## Computed gap between filled and empty levels and defect formation energy across point defects in crystals that contain arsenic

For 6 point defects in crystals that contain arsenic, gap between filled and empty levels and defect formation energy were calculated with Quantum ESPRESSO 7.5 at the PBEsol level, and the results are collected below.

| crystal | crystal structure | defect | gap between filled and empty levels (eV) | defect formation energy (eV) |
|---|---|---|---|---|
| Al2GaAsP2 | Imm2 | As-on-P antisite, cell of 30 atoms | 1.312 | 0.27 |
| Ga4In2As3P3 | Cm | As-on-In antisite (next to 2 As and 2 P), cell of 24 atoms | 0.000 | 1.42 |
| GaInAsP | I2_12_12_1 | Ga vacancy, cell of 31 atoms | 0.000 | 3.49 |
| AlGa2As2P | I-4m2 | Al-on-Ga antisite, cell of 30 atoms | 1.344 | −0.29 |
| Al3Ga2AsP4 | R3m | As-on-Al antisite (site 3 of 3), cell of 30 atoms | 0.204 | 2.62 |
| RbMg4ScAs4 | P2/m | Sc interstitial, cell of 31 atoms | 0.000 | 0.78 |

For the rest of the table the mean gap between filled and empty levels is 0.000 eV, whereas the 3 crystals that contain aluminium average 0.953 eV. Where the defect formation energy is higher, the gap between filled and empty levels is usually smaller. Against this trend, the As-on-Al antisite in Al3Ga2AsP4 has a higher defect formation energy than the Sc interstitial in RbMg4ScAs4 (2.62 eV and 0.78 eV), but its gap between filled and empty levels of 0.204 eV is larger than the 0.000 eV of the Sc interstitial in RbMg4ScAs4.